This table reports calculated electron affinity and minimum direct gap for 9 films that contain gallium. The calculations used optB88-vdW in CP2K. The calculations used structures previously relaxed with PBE.

```
crystal             crystal structure    film  electron affinity (eV)  minimum direct gap (eV)
Al3Ga2SbAs4(11-20)                R3m   6.2 Å                    4.93                      0.3
AlGa4As5(11-20)                   R3m   6.1 Å                    4.69                      0.7
AlGaIn2N4(11-20)                 P3m1   8.4 Å                    4.86                      0.7
GaAs(110)                 zinc blende  10.2 Å                    4.27                      0.8
VGaC2(10-10)                   P6_3mc   5.7 Å                    4.86                      0.8
K3GaP2(110)                      C2/c   7.3 Å                    2.59                      1.0
Ga2PN(11-20)                     P3m1   5.3 Å                    4.78                      1.1
Al4GaSbAs4(11-20)                 R3m   8.3 Å                    4.07                      1.4
AlGaB2N4(11-20)                  P3m1   7.2 Å                    3.31                      2.1
```

The minimum direct gap ranges from 0.3 eV for Al3Ga2SbAs4(11-20) to 2.1 eV for AlGaB2N4(11-20). For the majority of entries, a larger electron affinity is accompanied by a smaller minimum direct gap. VGaC2(10-10) and AlGa4As5(11-20) depart from this tendency. VGaC2(10-10) has the larger electron affinity (4.86 eV against 4.69 eV), yet its minimum direct gap (0.8 eV) is larger than that of AlGa4As5(11-20) (0.7 eV). Separating the 3 crystals that contain nitrogen from the others gives mean minimum direct gap values of 1.3 eV and 0.8 eV, respectively.